# Comparison of crystals of space group Fm-3m by Fermi velocity and density of states near the Fermi level

Below are the Fermi velocity and density of states near the Fermi level of 19 crystals of space group Fm-3m, obtained from PBE calculations in CP2K. The mean atomic mass is independent of the calculations, being determined by the formula.

```
crystal  mean Fermi velocity (×10⁵ m/s)  mean atomic mass (u)  DOS within 0.2 eV of the Fermi level (states/eV per atom)
Hf3Sn                             2.094                   164                                                       1.62
Ti3Sn                             2.155                    66                                                       0.86
Zr3Sn                             2.181                    98                                                       1.55
Ni3Pd                             2.395                    71                                                       1.48
GaFe3                             2.575                    59                                                       1.07
Ni3Sn                             4.385                    74                                                       0.76
AlW3                              4.576                   145                                                       0.83
W3Mo                              5.163                   162                                                       0.52
ZrZn3                             5.168                    72                                                       0.33
TaNb3                             5.312                   115                                                       1.43
Nb3W                              5.861                   116                                                       1.07
YAg3                              6.065                   103                                                       0.60
Li3Pt                             6.364                    54                                                       0.32
YAl3                              7.325                    42                                                       0.60
TaW3                              7.535                   183                                                       0.39
Li3Hg                             7.936                    55                                                       0.42
YCd3                              8.238                   107                                                       0.34
Si3Sn                            11.423                    51                                                       0.61
AlCu3                            11.726                    54                                                       0.27
```

The lowest density of states near the Fermi level, 0.27 states/eV per atom, belongs to AlCu3, and the highest, 1.62 states/eV per atom, to Hf3Sn. The density of states near the Fermi level broadly decreases as the Fermi velocity increases across the table. One departure from this trend concerns Si3Sn and ZrZn3. Although the Fermi velocity of Si3Sn is higher (11.423 ×10⁵ m/s versus 5.168 ×10⁵ m/s), its density of states near the Fermi level is higher (0.61 states/eV per atom versus 0.33 states/eV per atom). Along the series Ti3Sn 0.86 states/eV per atom, Zr3Sn 1.55 states/eV per atom, Hf3Sn 1.62 states/eV per atom, only one element changes, moving down a group, and the density of states near the Fermi level rises at each step.